The table below lists the band gap and ionisation energy of 12 films that contain germanium, all calculated with HSE06@PBE in GPAW 26.7.0. For the geometries, I used structures that had already been relaxed with PBE, a different method.

```
crystal               crystal structure                     film  band gap (eV)  ionisation energy (eV)
SrCaGe(001)                        Pnma                    9.2 Å          0.429                   2.717
SiGe3(11-20)                        R3m          6.0 Å, H-capped          2.007                   5.030
Ge2SnTe2S(010)                       Cm                    8.4 Å          1.225                   5.034
ZrGeSeO3(001)                         –  11 Å, Se at the surface          1.192                   5.202
SiGe4(100)                         C2/m          5.8 Å, H-capped          2.341                   5.396
NaGe2N3(110)                     Cmc2_1                   15.1 Å          3.200                   5.545
Ge15Sb2N18(0001)                      –   8 Å, Sb at the surface          1.363                   5.711
Sr3Cd3Ge3Te8Se4(100)                  –  13 Å, Se at the surface          1.258                   5.771
SrMoGeO6(11-20)                    P312                   10.3 Å          4.129                   8.420
HfGeO4(001)                      I4_1/a                    5.3 Å          5.029                   8.690
CsRbGeF6(110)                     F-43m                   12.7 Å          8.096                   9.954
KNaGeF6(110)                      F-43m                   11.7 Å          7.581                  10.209
```

The ionisation energy ranges from 2.717 eV for SrCaGe(001) up to 10.209 eV for KNaGeF6(110). There is a general tendency for the ionisation energy to be higher where the band gap is larger, with some exceptions. A case that breaks the pattern is SiGe4(100). Its band gap is larger than that of Sr3Cd3Ge3Te8Se4(100) (2.341 eV vs. 1.258 eV), and still its ionisation energy is lower, 5.396 eV against 5.771 eV for Sr3Cd3Ge3Te8Se4(100).